A survey of films that contain bromine: computed band gap, electron affinity and mean nearest-neighbour distance

Gathered in the table are 18 films that contain bromine, together with their band gap, electron affinity and mean nearest-neighbour distance as calculated with VASP using PBE.

| crystal | crystal structure | film | band gap (eV) | electron affinity (eV) | mean nearest-neighbour distance (Å) |
|---|---|---|---|---|---|
| MoSBr(001) | F-43m | 15.1 Å | 0.5 | 4.42 | 2.4792 |
| NaAg4Br5(100) | C2/m | 12.0 Å | 0.8 | 5.27 | 2.7401 |
| Cs2SnI4Br2(101) | I4/mmm | 6.8 Å | 0.8 | 4.88 | 3.0144 |
| Mg2PBr(11-20) | R3m | 16.9 Å | 0.8 | 4.19 | 2.4866 |
| Cs2PtI2Br4(110) | – | 8 Å, I at the surface | 1.0 | 4.71 | 2.8242 |
| K2PtBr6(111) | Fm-3m | 6.1 Å | 1.6 | 4.71 | 2.7085 |
| Cs2PtBr6(110) | – | 8 Å, Br at the surface | 1.7 | 4.69 | 2.7741 |
| Cs2PtBr4F2(110) | – | 8 Å, F at the surface | 1.7 | 4.14 | 2.5215 |
| Ca2BrF3(010) | – | 8 Å, Br at the surface | 2.4 | 3.54 | 2.3719 |
| Mg4PBr5(10-10) | P-62m | 6.8 Å | 2.5 | 3.30 | 2.5430 |
| Li2AgBr3(010) | C2/m | 12.0 Å | 2.6 | 3.37 | 2.6268 |
| LaSeBr(010) | Pnma | 4.5 Å | 2.8 | 3.35 | 2.9636 |
| Mg3Br4F2(100) | I4/mmm | 15.7 Å | 3.5 | 3.85 | 2.2819 |
| Sr2IBrCl2(11-20) | R3m | 9.6 Å | 3.8 | 2.83 | 2.9524 |
| Rb2BrCl(110) | P4/mmm | 8.7 Å | 3.8 | 1.55 | 3.4659 |
| CsLiBr2(100) | P4/nmm | 7.8 Å | 4.1 | 1.76 | 2.8165 |
| K2BrCl(110) | P4/mmm | 13.1 Å | 4.6 | 1.52 | 3.2211 |
| Li2BrCl(110) | P4/mmm | 5.3 Å | 5.3 | 1.67 | 2.5039 |

Taken together, the entries show the electron affinity falling as the band gap grows in most cases, so that a larger band gap mostly goes with a smaller electron affinity. One departure from the trend concerns K2PtBr6(111) and Mg2PBr(11-20). Although the band gap of K2PtBr6(111) is larger, at 1.6 eV compared with 0.8 eV, its electron affinity is larger, 4.71 eV against 4.19 eV. Likewise, Mg3Br4F2(100) has a larger band gap than Mg4PBr5(10-10), with 3.5 eV against 2.5 eV, but its electron affinity of 3.85 eV is nonetheless larger than that of Mg4PBr5(10-10), which is 3.30 eV. The largest band gap in the set belongs to Li2BrCl(110) (5.3 eV), and the smallest to MoSBr(001) (0.5 eV).